# Young's modulus, Debye temperature and bulk modulus for a set of crystals that contain platinum

This table covers 17 crystals that contain platinum. Its columns show the Young's modulus, Debye temperature and bulk modulus. Each value is the result of a calculation with MACE-MPA-0, done in MACE 0.3.16.

| crystal | structure | Young's modulus (GPa) | elastic Debye temperature (K) | bulk modulus (GPa) |
|---|---|---|---|---|
| Cu3AgPt2 | Pm | 148.4 | 280.05 | 165.2 |
| Pt3IrSi4 | I4mm | 183.6 | 317.08 | 195.8 |
| Fe3Co2Ni6Pt | Pm | 224.1 | 432.55 | 191.9 |
| PtSb2 | Pa-3 | 120.9 | 247.33 | 92.8 |
| Fe2Pd3Pt3 | P4mm | 234.6 | 340.23 | 206.3 |
| Fe2Ni2PdPt3 | Pmm2 | 236.0 | 353.40 | 215.1 |
| Cd3Ni2Pt2Sn3 | Pm | 76.7 | 207.38 | 85.3 |
| HgPd2Pt | C2/m | 113.7 | 217.16 | 152.9 |
| Ni2Pd2PtRuSi3 | Amm2 | 177.1 | 364.92 | 181.6 |
| Fe2NiPt | P2/m | 190.5 | 350.16 | 200.5 |
| CoNiPt2 | I4/mmm | 260.8 | 352.44 | 237.2 |
| Pd5PtSn8 | P2/m | 63.3 | 191.39 | 84.3 |
| Fe5Ni4Pt | Pmmm | 216.6 | 422.90 | 184.0 |
| CrFe3NiPt | Pm | 125.0 | 301.96 | 154.7 |
| Al4CoPt | P4/mmm | 159.3 | 412.22 | 139.1 |
| Hf2GaPt | Pmmm | 126.6 | 231.44 | 139.9 |
| PtSi | Pnma | 177.9 | 314.42 | 193.0 |

The Young's modulus and the bulk modulus tend to rise together. Where the Young's modulus is higher, the bulk modulus is usually higher too. Al4CoPt and CrFe3NiPt go against the trend. The Young's modulus is 159.3 GPa for Al4CoPt and 125.0 GPa for CrFe3NiPt. But the bulk modulus is 139.1 GPa for Al4CoPt and 154.7 GPa for CrFe3NiPt, so it is lower for Al4CoPt. On average, the Young's modulus is 204.5 GPa for the 6 crystals that contain iron, and 146.2 GPa for the others.